# Computed surface energy and work function of selected films that contain aluminium

The 10 films that contain aluminium in the following table were each treated with PBEsol in the unnamed code, and the table shows the calculated surface energy and work function.

| crystal | crystal structure | film | surface energy (J/m²) | work function (eV) |
|---|---|---|---|---|
| Al3Ru4Mo(100) | I4/mmm | 4.2 Å | 2.646 | 4.85 |
| Al3Cu(010) | C2/m | 5.6 Å | 1.159 | 4.42 |
| Al3Pt2(10-10) | P-3m1 | 7.3 Å | 2.073 | 4.77 |
| ThAl2(11-20) | P6/mmm | 11.0 Å | 1.577 | 4.10 |
| YAl4N5(100) | C2/m | 4.3 Å | 3.249 | 5.05 |
| TiNbAlC(11-20) | P-6m2 | 4.6 Å | 2.773 | 3.77 |
| Al6NiPt3(11-20) | P3m1 | 8.3 Å | 1.653 | 4.81 |
| AlPd8(001) | I4/mmm | 7.7 Å | 1.928 | 5.08 |
| Al2CoRu(110) | P4/mmm | 6.2 Å | 2.484 | 4.89 |
| TiAlMoC(11-20) | P-3m1 | 6.0 Å | 2.813 | 3.70 |

AlPd8(001) has the largest work function in the table, at 5.08 eV, whereas the smallest work function belongs to TiAlMoC(11-20), at 3.70 eV. For this set of crystals, the surface energy neither rises nor falls consistently with the work function. Compare YAl4N5(100) and AlPd8(001). Their work functions are close, 5.05 eV and 5.08 eV, yet their surface energies are not: 3.249 J/m² for YAl4N5(100) against 1.928 J/m² for AlPd8(001).